## Densities of states near the Fermi level of crystals of space group Pmmn

Calculations with PBE in FLEUR MaX-R8.1 give the densities of states near the Fermi level shown here. The set holds 13 crystals of space group Pmmn. All structures come from an earlier relaxation with PBEsol. The mean atomic mass is not a calculated result. It follows from the formula.

<table>
<tr><th>crystal</th><th>DOS within 0.2 eV of the Fermi level (states/eV per atom)</th><th>mean atomic mass (u)</th></tr>
<tr><td>OsB2</td><td>0.203</td><td>70.62</td></tr>
<tr><td>Cu2AgSn</td><td>0.259</td><td>88.42</td></tr>
<tr><td>ZrHfN2</td><td>0.266</td><td>74.43</td></tr>
<tr><td>CdSnSbBr</td><td>0.268</td><td>108.20</td></tr>
<tr><td>Cu3Ge</td><td>0.276</td><td>65.82</td></tr>
<tr><td>Ti2CN</td><td>0.285</td><td>30.44</td></tr>
<tr><td>AgAu</td><td>0.294</td><td>152.42</td></tr>
<tr><td>ZrTiGe2</td><td>0.398</td><td>71.09</td></tr>
<tr><td>NaCoO2</td><td>0.739</td><td>28.48</td></tr>
<tr><td>CuPt</td><td>0.790</td><td>129.31</td></tr>
<tr><td>Ni3Mo</td><td>0.791</td><td>68.01</td></tr>
<tr><td>Fe2TeSe</td><td>0.972</td><td>79.57</td></tr>
<tr><td>CuRh</td><td>1.307</td><td>83.23</td></tr>
</table>

At the top of the range is CuRh, with the highest density of states near the Fermi level: 1.307 states/eV per atom. At the bottom is OsB2, with 0.203 states/eV per atom. Compare density of states near the Fermi level with mean atomic mass. No clear pattern emerges in this table.